For 9 crystals that contain oxygen we calculated the densities of states near the Fermi level with PBE, using FLEUR MaX-R8.1, and the results are collected in the following table. The calculations start from structures that had already been relaxed with LDA. Note for the mean atomic mass: it comes from the formula alone, not from the calculations.

```
crystal   structure  mean atomic mass (u)  DOS within 0.2 eV of the Fermi level (states/eV per atom)
LiInO        P4/mmm                    46                                                        0.1
WSiO4          Cmmm                    46                                                        0.2
NbO2       I4_1/amd                    42                                                        0.2
WO2          rutile                    72                                                        0.2
IrWO4          Cmmm                    73                                                        0.3
SrNbTeO2     P4/mmm                    68                                                        0.4
In2O          Pn-3m                    82                                                        0.5
NbO2         rutile                    42                                                        0.5
NbO2       fluorite                    42                                                        1.1
```

Sorting by density of states near the Fermi level leaves the mean atomic mass without a clear pattern.